**Overview of defect formation energy and maximum atomic spin moment for nickel vacancies**

I've put the defect formation energy and maximum atomic spin moment of 18 nickel vacancies into the table below. The figures come from PBE calculations run in VASP 6.6.1.

\begin{tabular}{lrrrr}
\hline
crystal & crystal structure & defect & defect formation energy (eV) & max. spin moment of an atom (μB) \\
\hline
CoNiSi & half-Heusler & Ni vacancy, cell of 23 atoms & -1.09 & 0.858 \\
MnInNi2 & Heusler & Ni vacancy, cell of 31 atoms & 0.45 & 3.654 \\
NiPt3 & Cu3Au type & Ni vacancy, cell of 31 atoms & 0.62 & 0.862 \\
Ni23B6 & Fm-3m & Ni vacancy (next to 4 Ni), cell of 28 atoms & 0.71 & 0.458 \\
NiAu & R-3m & Ni vacancy, cell of 31 atoms & 0.82 & 0.542 \\
InNi3 & Cu3Au type & Ni vacancy, cell of 31 atoms & 0.86 & 0.329 \\
Al3CoNi2 & Cmmm & Ni vacancy, cell of 23 atoms & 1.00 & 0.288 \\
Ni3Pd2 & I4/mmm & Ni vacancy (next to 4 Ni and 8 Pd), cell of 24 atoms & 1.03 & 0.795 \\
Fe4Co3Ni & Im-3m & Ni vacancy, cell of 31 atoms & 1.04 & 2.808 \\
Co2Ni2SiGe & Pm & Ni vacancy (next to 5 Co, 3 Ge, 3 Ni and 2 Si), cell of 23 atoms & 1.20 & 0.555 \\
FeNiPt & Cm & Ni vacancy (next to 3 Fe, 3 Ni and 6 Pt), cell of 35 atoms & 1.43 & 2.964 \\
FeNi3 & Cu3Au type & Ni vacancy, cell of 31 atoms & 1.55 & 2.951 \\
Ni & R-3m & Ni vacancy, +1.6\% biaxial strain in the (111) plane, cell of 26 atoms & 1.60 & 0.700 \\
YNi5 & P6/mmm & Ni vacancy (8-fold site), cell of 35 atoms & 1.70 & 0.388 \\
Fe3CoNi8 & Cmmm & Ni vacancy (site 2 of 3), cell of 23 atoms & 1.70 & 2.928 \\
Ni3W2Si & P6\_3/mmc & Ni vacancy, cell of 35 atoms & 1.79 & 0.104 \\
Fe3Ni2 & C2/m & Ni vacancy, cell of 29 atoms & 1.80 & 2.665 \\
NiN2O6 & Pa-3 & Ni vacancy, cell of 35 atoms & 2.79 & 1.179 \\
\hline
\end{tabular}

As far as this table goes, knowing the defect formation energy of a crystal tells you little about its maximum atomic spin moment. Of all the crystals here, the Ni vacancy in NiN2O6 has the highest defect formation energy (2.79 eV) and the Ni vacancy in CoNiSi the lowest (−1.09 eV). With a defect formation energy of 1.03 eV, the Ni vacancy in Ni3Pd2 is very close to the Ni vacancy in Fe4Co3Ni at 1.04 eV. Their maximum atomic spin moment is another matter, at 0.795 μB and 2.808 μB respectively. These are neutral defects, and the energies are for atoms swapped with the pure elements.